### Calculated band gap, ionisation energy and electron affinity of films that contain zinc

The table below lists the band gap, ionisation energy and electron affinity of 12 films that contain zinc, calculated with PBEsol in GPAW. All calculations were performed on structures that had been relaxed beforehand with PBE.

<table>
<tr><th>crystal</th><th>crystal structure</th><th>film</th><th>band gap (eV)</th><th>ionisation energy (eV)</th><th>electron affinity (eV)</th></tr>
<tr><td>MgZnF4(100)</td><td>Cmmm</td><td>13.4 Å</td><td>4.242</td><td>9.0</td><td>4.774</td></tr>
<tr><td>ZnS(11-20)</td><td>wurtzite</td><td>3.8 Å</td><td>3.077</td><td>6.4</td><td>3.290</td></tr>
<tr><td>ZnBeO2(110)</td><td>I-42d</td><td>4.6 Å</td><td>2.657</td><td>6.3</td><td>3.623</td></tr>
<tr><td>Zn3Be3Se2S4(010)</td><td>Cm</td><td>5.6 Å</td><td>2.615</td><td>6.3</td><td>3.658</td></tr>
<tr><td>Zn2Cd3S5(010)</td><td>Cm</td><td>8.1 Å</td><td>1.842</td><td>6.1</td><td>4.264</td></tr>
<tr><td>ZnCdO2(11-20)</td><td>P3m1</td><td>6.9 Å</td><td>0.901</td><td>5.9</td><td>5.020</td></tr>
<tr><td>MgZnO2(11-20)</td><td>P3m1</td><td>4.9 Å</td><td>2.140</td><td>5.8</td><td>3.629</td></tr>
<tr><td>Zn4S3O(10-10)</td><td>–</td><td>13 Å, O at the surface</td><td>1.519</td><td>5.7</td><td>4.152</td></tr>
<tr><td>HgZnTe2(11-20)</td><td>P3m1</td><td>9.0 Å</td><td>1.210</td><td>5.3</td><td>4.093</td></tr>
<tr><td>ZnTe(110)</td><td>zinc blende</td><td>6.5 Å</td><td>1.738</td><td>5.3</td><td>3.558</td></tr>
<tr><td>ZnCdHgTe3(010)</td><td>–</td><td>9 Å, Te at the surface</td><td>1.093</td><td>5.1</td><td>4.041</td></tr>
<tr><td>Zn4TeS3(10-10)</td><td>–</td><td>13 Å, Te at the surface</td><td>0.730</td><td>4.5</td><td>3.756</td></tr>
</table>

No crystal in the table exceeds the ionisation energy of MgZnF4(100), which is 9.0 eV, and none falls below that of Zn4TeS3(10-10), which is 4.5 eV. There is a general tendency for the band gap to be larger in crystals with a higher ionisation energy. Not every pair follows the trend, however. ZnCdO2(11-20) has a higher ionisation energy than ZnTe(110), with 5.9 eV compared with 5.3 eV, but its band gap of 0.901 eV is smaller than the 1.738 eV of ZnTe(110).